**Crystals that contain phosphorus: calculated density of states near the Fermi level and volume per atom**

For each of 11 crystals that contain phosphorus, the workflow calculated the density of states near the Fermi level and volume per atom with PBE, using CP2K 2026.2. The results are collected in the following table.

```
crystal    structure  DOS within 0.2 eV of the Fermi level (states/eV per atom)  volume per atom (Å³)
Ga2B2Sb3P        R3m                                                       0.08                21.931
Ga2PCl          R-3m                                                       0.34                20.807
Ga3AsPN         P3m1                                                       0.10                18.769
BSbP2          P-4m2                                                       0.31                18.464
GaP        NiAs type                                                       0.38                17.473
CeRh2P2       P4/nmm                                                       1.13                16.746
Ta3NbP4         Pmm2                                                       0.18                15.937
PdPtP          P-62m                                                       0.60                15.151
TaReMoP3         P-6                                                       0.36                14.796
OsWP4             Cm                                                       0.17                14.728
BP         NiAs type                                                       0.27                10.353
```

The volume per atom gives little indication of the density of states near the Fermi level here, since the two do not follow each other in any clear way. Among all entries, Ga2B2Sb3P shows the largest volume per atom and BP the smallest volume per atom, with values of 21.931 Å³ and 10.353 Å³ respectively.